**Point defects in crystals that contain nitrogen and their outward shift of the neighbours and maximum shift of a host atom**

The table below lists the outward shift of the neighbours and maximum shift of a host atom of 14 point defects in crystals that contain nitrogen, all calculated at the PET-OMat-S level with UPET 0.3.1.

```
crystal    crystal structure                                                                       defect  mean outward shift of neighbours (Å)  max. shift of a host atom (Å)
Nb2CN                   Imm2                                            N-on-C antisite, cell of 32 atoms                                  0.00                           0.01
ZrHf3N4               P4/mmm                          N vacancy (next to 5 Hf and 1 Zr), cell of 31 atoms                                  0.02                           0.04
GaAlN2                  P3m1  Al-on-Ga antisite, −2% biaxial strain in the (0001) plane, cell of 36 atoms                                 -0.05                           0.06
YSc2In3N6                 Cm                             Y-on-Sc antisite (site 1 of 2), cell of 24 atoms                                  0.07                           0.07
ZrTiCrN3                P3m1                                          Ti-on-Zr antisite, cell of 24 atoms                                 -0.06                           0.08
Ge2SiN4               spinel                                          Si-on-Ge antisite, cell of 28 atoms                                 -0.07                           0.08
Sc2InN3                 Immm                                          Sc-on-In antisite, cell of 30 atoms                                 -0.06                           0.08
ScAlN2                  R-3m                                                 Sc vacancy, cell of 27 atoms                                  0.10                           0.10
ZrHf5N6                P-62m                                   Hf vacancy (site 2 of 2), cell of 35 atoms                                  0.12                           0.12
ZrTi2N3               I4/mmm                                                 Ti vacancy, cell of 29 atoms                                  0.09                           0.15
BN                     I-4m2     B-on-N antisite, −2% biaxial strain in the (001) plane, cell of 32 atoms                                  0.10                           0.15
YAl2InN4               P-42m                                                  Y vacancy, cell of 31 atoms                                  0.08                           0.17
InAlN2                  P3m1                          N vacancy (next to 3 Al and 1 In), cell of 35 atoms                                  0.08                           0.36
B5P4N                     Cm                                    B vacancy (site 3 of 5), cell of 29 atoms                                  0.18                           0.42
```

In most cases, the crystal with the larger outward shift of the neighbours of a given pair is also the one with the larger maximum shift of a host atom. Compare the N-on-C antisite in Nb2CN with the Si-on-Ge antisite in Ge2SiN4: the outward shift of the neighbours is larger for the N-on-C antisite in Nb2CN (0.00 Å, against -0.07 Å), whereas the maximum shift of a host atom is smaller (0.01 Å, against 0.08 Å). The extremes of maximum shift of a host atom are found in the B vacancy in B5P4N (0.42 Å) and the N-on-C antisite in Nb2CN (0.01 Å).